**Computed substitution energy, change in volume per atom and maximum gap near the Fermi level for cadmium-doped crystals**

The table below lists the substitution energy, change in volume per atom and maximum gap near the Fermi level of 14 cadmium-doped crystals. I calculated all values with r2SCAN in VASP 6.6.1.

| crystal | crystal structure | defect | substitution energy (eV) | change in volume (%) | max. gap near the Fermi level (eV) |
|---|---|---|---|---|---|
| YAlO3 | Imma | Cd-doped, cell of 40 atoms | 8.54 | 0.1 | 4.9 |
| Sc4AlN5 | I4/m | Cd-doped, cell of 30 atoms | 6.62 | 1.0 | 1.1 |
| GaAl3N4 | Pm | Cd-doped, cell of 32 atoms | 6.24 | 3.0 | 3.2 |
| SrCO3 | R-3c | Cd-doped, cell of 40 atoms | 4.77 | -3.4 | 4.7 |
| LiIO3 | P6_3 | Cd-doped, cell of 30 atoms | 4.07 | 6.3 | 3.7 |
| Ga5In3N8 | P3m1 | Cd-doped, cell of 48 atoms | 3.30 | 1.5 | 0.5 |
| NaLuS2 | R-3m | Cd-doped, cell of 28 atoms | 3.07 | -0.2 | 2.5 |
| BiVO4 | I4_1/amd | Cd-doped, cell of 36 atoms | 2.28 | -2.3 | 2.6 |
| AlInP2 | I-42d | Cd-doped, cell of 32 atoms | 1.38 | 0.0 | 2.0 |
| AlGa2As3 | P6_3mc | Cd-doped, cell of 36 atoms | 1.22 | 1.0 | 0.9 |
| InI | Cmcm | Cd-doped, cell of 28 atoms | 0.93 | -2.4 | 0.8 |
| AlGa2In2Sb5 | Imm2 | Cd-doped, cell of 30 atoms | 0.55 | 1.0 | 0.4 |
| ZnS | wurtzite | Cd-doped, cell of 36 atoms | 0.52 | 1.5 | 2.7 |
| ZnGeAs2 | I-42d | Cd-doped, cell of 32 atoms | 0.48 | 1.6 | 0.5 |

No clear tendency links the maximum gap near the Fermi level to the change in volume per atom among these crystals. I find the largest change in volume per atom for Cd-doped LiIO3 (6.3 %) and the smallest for Cd-doped SrCO3 (-3.4 %). The defects are neutral, and their energies are for atoms exchanged with the pure elements.